### Calculated density of states near the Fermi level and work function for films with (001) faces

Below you find the density of states near the Fermi level and work function for 11 films with (001) faces. The numbers are calculated values. We used PBE in Quantum ESPRESSO 7.5. The crystal structures were relaxed beforehand with a different method, PBEsol.

```json
[
  {"crystal": "Ni(001)", "crystal structure": "–", "film": "9 Å, Ni at the surface", "DOS within 0.2 eV of the Fermi level (states/eV per atom)": 1.7, "work function (eV)": 4.946},
  {"crystal": "Ta(001)", "crystal structure": "bcc", "film": "16.4 Å", "DOS within 0.2 eV of the Fermi level (states/eV per atom)": 1.1, "work function (eV)": 3.818},
  {"crystal": "Fe(001)", "crystal structure": "fcc", "film": "3.4 Å", "DOS within 0.2 eV of the Fermi level (states/eV per atom)": 0.9, "work function (eV)": 4.786},
  {"crystal": "KVSe2(001)", "crystal structure": "C2/c", "film": "10.4 Å", "DOS within 0.2 eV of the Fermi level (states/eV per atom)": 0.8, "work function (eV)": 3.835},
  {"crystal": "Ni3Se4(001)", "crystal structure": "C2/m", "film": "5.3 Å", "DOS within 0.2 eV of the Fermi level (states/eV per atom)": 0.8, "work function (eV)": 5.117},
  {"crystal": "NbWMo2(001)", "crystal structure": "–", "film": "10 Å, Nb at the surface", "DOS within 0.2 eV of the Fermi level (states/eV per atom)": 0.7, "work function (eV)": 3.618},
  {"crystal": "Ti2N(001)", "crystal structure": "I4_1/amd", "film": "11.0 Å", "DOS within 0.2 eV of the Fermi level (states/eV per atom)": 0.6, "work function (eV)": 3.521},
  {"crystal": "NiSi(001)", "crystal structure": "P2_13", "film": "8.9 Å", "DOS within 0.2 eV of the Fermi level (states/eV per atom)": 0.3, "work function (eV)": 4.707},
  {"crystal": "Al2Cu(001)", "crystal structure": "Immm", "film": "12.4 Å", "DOS within 0.2 eV of the Fermi level (states/eV per atom)": 0.3, "work function (eV)": 3.986},
  {"crystal": "Ag(001)", "crystal structure": "fcc", "film": "8.1 Å", "DOS within 0.2 eV of the Fermi level (states/eV per atom)": 0.3, "work function (eV)": 4.224},
  {"crystal": "Cu(001)", "crystal structure": "fcc", "film": "8.9 Å", "DOS within 0.2 eV of the Fermi level (states/eV per atom)": 0.3, "work function (eV)": 4.523}
]
```

The largest work function belongs to Ni3Se4(001) (5.117 eV). The smallest work function belongs to Ti2N(001) (3.521 eV). Sort the crystals by the work function, and the density of states near the Fermi level shows no clear pattern. The mean work function is 4.923 eV for the 3 crystals that contain nickel. It is 4.039 eV for all the others.